# Computed density and mean nearest-neighbour distance of crystals of space group C2/m

The values below were calculated, not measured. They cover density and mean nearest-neighbour distance for 19 crystals of space group C2/m and were obtained with PBE in GPAW 26.7.0. It remains open from these calculations whether all the crystals can be made. Several are only hypothetical.

```
crystal,density (g/cm³),mean nearest-neighbour distance (Å)
In,6.914,3.128
K2SiPbTe4,5.011,3.039
CuAu3Sn4,10.328,2.765
Y2Cl3,3.488,2.736
Sr3Hf3Al16,4.488,2.733
Cd6SeS5,5.985,2.724
PtTe2,9.727,2.721
Cd2SeS,6.257,2.685
Al5Ni,3.573,2.665
WMoSi2Ge2,9.179,2.651
WSiGe,10.818,2.632
Rb2GeS3,2.914,2.607
MgCu2SnSe4,5.776,2.596
AlGaSe3,4.798,2.471
CoCu,8.828,2.450
NaAu3S2,7.541,2.444
Ni5Se8,6.641,2.406
CoNiSi4,4.872,2.318
CdCu2SnO4,6.065,1.944
```

The data gave no sign of a clear link between density and mean nearest-neighbour distance. A mean density of 4.286 g/cm³ was found for the 3 crystals that contain aluminium, and of 6.896 g/cm³ for the others.